Results for crystals of two elements: elastic constant C12 and transverse speed of sound

Calculations with PET-OMat-S+D3(BJ), carried out in UPET, gave the elastic constant C12 and transverse speed of sound of 15 crystals of two elements shown in the table.

```
crystal    structure  C12 (GPa)  transverse speed of sound (km/s)
MgTe2           Pa-3       29.1                              2.18
InN         wurtzite       96.6                              2.89
GaP      zinc blende       58.6                              3.52
ZnSe     zinc blende       52.0                              2.28
CaTe2           Pa-3       24.9                              1.46
InP      zinc blende       51.3                              2.52
HgTe        wurtzite       35.2                              1.29
InAs            Pa-3       37.1                              2.02
BaCl2          P-62m       29.8                              1.96
Ga2Te5          I4/m        5.9                              1.80
CdTe     zinc blende       34.2                              1.29
ZnTe        wurtzite       41.1                              1.90
InP         wurtzite       48.3                              2.56
CdTe        wurtzite       35.1                              1.46
BP       zinc blende       75.7                              7.15
```

When the crystals were compared pairwise, the one with the higher transverse speed of sound usually also had the higher elastic constant C12. An exception was MgTe2, whose transverse speed of sound of 2.18 km/s exceeded the 1.29 km/s of HgTe, while its elastic constant C12 of 29.1 GPa was lower than the 35.2 GPa of HgTe. The highest elastic constant C12 in the set belonged to InN, at 96.6 GPa, while Ga2Te5 had the lowest elastic constant C12, at 5.9 GPa. A mean elastic constant C12 of 29.4 GPa was found for the 7 crystals that contain tellurium, against 56.2 GPa for the others. In the series ZnTe 41.1 GPa, CdTe (wurtzite) 35.1 GPa, HgTe 35.2 GPa, where only one element changed down a group, the elastic constant C12 did not change monotonically.